## Computed minimum direct gap and mean nearest-neighbour distance for crystals of four elements

For each of 16 crystals of four elements, the table shows the minimum direct gap and mean nearest-neighbour distance. These are calculated values (PBEsol, GPAW).

| crystal | structure | minimum direct gap (eV) | mean nearest-neighbour distance (Å) |
|---|---|---|---|
| ZrHf2TiO8 | Amm2 | 2.87 | 2.009 |
| HfSnSe2S2 | C2 | 1.10 | 2.439 |
| Ba3MgSn4O12 | Pmm2 | 1.38 | 2.138 |
| Sr2NbAlO6 | I4/m | 3.10 | 2.075 |
| ZnCd2Te2S | I-4m2 | 0.61 | 2.589 |
| HfSiGeN4 | I2_12_12_1 | 2.93 | 1.816 |
| MgZnHgTe3 | P3m1 | 0.49 | 2.716 |
| Al2GaInSb4 | P-42m | 0.48 | 2.682 |
| MgZn2SeS2 | P3m1 | 1.73 | 2.354 |
| Ba3SrNi4O8 | Imm2 | 0.34 | 2.066 |
| Li2CdGeS4 | Pmn2_1 | 2.25 | 2.303 |
| RbCaInP2 | P-4m2 | 0.94 | 2.854 |
| Ba2ScNbO6 | Pmm2 | 1.22 | 2.138 |
| Lu2YAlO6 | I4/m | 2.96 | 1.986 |
| YScTa2O8 | P2 | 4.17 | 1.965 |
| HfTiPb2O6 | Pmm2 | 2.32 | 2.041 |

On the whole, the minimum direct gap drops as the mean nearest-neighbour distance rises, though not in every case. HfSnSe2S2 and Ba3SrNi4O8 run the other way. The mean nearest-neighbour distance of HfSnSe2S2, at 2.439 Å, is larger than the 2.066 Å of Ba3SrNi4O8, yet the minimum direct gap of HfSnSe2S2 is larger, at 1.10 eV against 0.34 eV. Of all entries, RbCaInP2 has the largest mean nearest-neighbour distance (2.854 Å) and HfSiGeN4 the smallest mean nearest-neighbour distance (1.816 Å). Compare Ba3SrNi4O8 and HfTiPb2O6. Their mean nearest-neighbour distance is nearly equal, 2.066 Å and 2.041 Å, while their minimum direct gap clearly differs, 0.34 eV and 2.32 eV.